The table below lists 12 crystals that contain thallium. For each crystal it gives the birefringence, minimum direct gap and electronic permittivity. All values were calculated with PBEsol in VASP.

| crystal | structure | birefringence, extraordinary less ordinary index | minimum direct gap (eV) | electronic relative permittivity |
|---|---|---|---|---|
| TlBr | CsCl type | 0.000 | 1.6 | 6.7 |
| AlTlO2 | Fd-3m | 0.000 | 2.4 | 5.4 |
| LaTlS2 | R-3m | 0.012 | 2.4 | 7.3 |
| TlTcO4 | I4_1/a | -0.068 | 2.3 | 4.3 |
| KTlCl2 | P-3m1 | -0.014 | 3.5 | 3.3 |
| YTlS2 | P6_3/mmc | 0.138 | 2.4 | 7.6 |
| TlNO3 | R3m | -0.321 | 3.0 | 3.3 |
| CsTlF2 | P4/mmm | -0.005 | 3.3 | 3.3 |
| CsTiTlF6 | P3m1 | -0.083 | 4.2 | 2.7 |
| TlF | CsCl type | 0.000 | 1.6 | 5.9 |
| Tl2AgBiCl6 | Fm-3m | 0.000 | 2.0 | 5.1 |
| TaTl3Se4 | I-43m | 0.000 | 2.0 | 8.4 |

A pattern appears when we sort by electronic permittivity. As the electronic permittivity becomes higher, the minimum direct gap mostly becomes smaller. Some crystals may break the pattern. Here is one exception. The electronic permittivity of LaTlS2 is 7.3, and that of Tl2AgBiCl6 is 5.1. So LaTlS2 has the higher electronic permittivity. But the minimum direct gap of LaTlS2 is larger: 2.4 eV, compared with 2.0 eV for Tl2AgBiCl6.